### Work function and density of states near the Fermi level in films with (0001) faces

This table holds work function and density of states near the Fermi level of 8 films with (0001) faces. Each value is an LDA result from GPAW 26.7.0. These calculations used structures already relaxed with PBE.

```
crystal       crystal structure                     film  work function (eV)  DOS within 0.2 eV of the Fermi level (states/eV per atom)
Au(0001)                    hcp                   12.2 Å                 5.5                                                        0.3
Sn(0001)               P6_3/mmc         15.4 Å, H-capped                 4.7                                                        0.0
NbGe2(0001)              P6_222                    6.8 Å                 4.5                                                        1.1
Hf3Sb(0001)            P6_3/mmc                   10.3 Å                 4.3                                                        0.8
Tl3Cd2(0001)                  –  14 Å, Cd at the surface                 4.2                                                        0.6
Al2Tl3(0001)                  –  14 Å, Al at the surface                 4.1                                                        0.5
Tl(0001)                      –  14 Å, Tl at the surface                 3.8                                                        0.5
Mg3Au(0001)            P6_3/mmc                   12.9 Å                 3.5                                                        0.3
```

Across these crystals, density of states near the Fermi level does not follow work function in any clear way.